Change in volume per atom, substitution energy and distance to the site's neighbours of aluminium-doped crystals that contain mercury

I calculated the change in volume per atom, substitution energy and distance to the site's neighbours of 16 aluminium-doped crystals that contain mercury with PBEsol, running the unnamed code, and set out the values in the table below.

```
crystal       crystal structure                                                                 defect  change in volume (%)  substitution energy (eV)  mean distance to neighbours (Å)
Mg2Zn2Hg3Te7                 Cm                                             Al-doped, cell of 28 atoms                   1.5                       0.7                           2.6746
HgZnTe2                     R3m                                             Al-doped, cell of 28 atoms                   1.3                       0.8                           2.6828
Ac4LiHgGe2                 R-3m                                             Al-doped, cell of 32 atoms                  -0.1                       0.6                           3.2712
MgHg4Te5                  I-4m2                                             Al-doped, cell of 30 atoms                  -0.2                       0.0                           2.6536
Li4MgHg2Ge                  R3m                                             Al-doped, cell of 32 atoms                  -0.3                       0.8                           2.7965
LaHg                     P4/mmm      Al-doped, +3% biaxial strain in the (001) plane, cell of 32 atoms                  -0.3                       0.5                           3.5352
Cd3Hg3Te4Se2                 Cm                                             Al-doped, cell of 24 atoms                  -0.4                      -0.1                           2.6586
KHgAs                  P6_3/mmc                                             Al-doped, cell of 24 atoms                  -0.4                       0.3                           2.4652
Cd2HgS3                    Imm2   Al-doped, −0.75% biaxial strain in the (001) plane, cell of 30 atoms                  -0.5                      -0.6                           2.2904
Cu2HgGeS4                 I-42m    Al-doped, +1.5% biaxial strain in the (001) plane, cell of 32 atoms                  -0.5                      -1.1                           2.3072
Zn2HgTe2Se                   Cm  Al-doped, +4.5% biaxial strain in the (10-10) plane, cell of 24 atoms                  -0.6                      -0.3                           2.5550
Hg2SeS                     P3m1                                             Al-doped, cell of 32 atoms                  -0.6                      -1.3                           2.4053
GaCuHg2S4                   I-4                                             Al-doped, cell of 32 atoms                  -0.7                      -1.0                           2.3169
HgSn2Pb3Se6                 P-1                                             Al-doped, cell of 36 atoms                  -0.8                      -0.2                           2.6900
ZnHg2Te3                     C2                                             Al-doped, cell of 24 atoms                  -1.2                       0.1                           2.6620
ZnHgSn2Sb4                  I-4                                             Al-doped, cell of 32 atoms                  -1.4                      -0.1                           2.6836
```

On the whole, crystals with a larger distance to the site's neighbours also have a higher substitution energy, although the rule is not without exceptions. Consider Al-doped HgSn2Pb3Se6 and Al-doped KHgAs. The distance to the site's neighbours is 2.6900 Å for Al-doped HgSn2Pb3Se6 and 2.4652 Å for Al-doped KHgAs, so Al-doped HgSn2Pb3Se6 has the larger distance to the site's neighbours. Its substitution energy, however, is lower: -0.2 eV, as against 0.3 eV. Although the distance to the site's neighbours of Al-doped Mg2Zn2Hg3Te7 (2.6746 Å) is close to that of Al-doped HgSn2Pb3Se6 (2.6900 Å), their substitution energies differ markedly, at 0.7 eV and -0.2 eV. I have separated the 4 crystals that contain sulfur from the rest. Their mean substitution energy is -1.0 eV, against 0.3 eV for the others. I treat all defects as neutral, and I give their energies for atoms exchanged with the pure elements.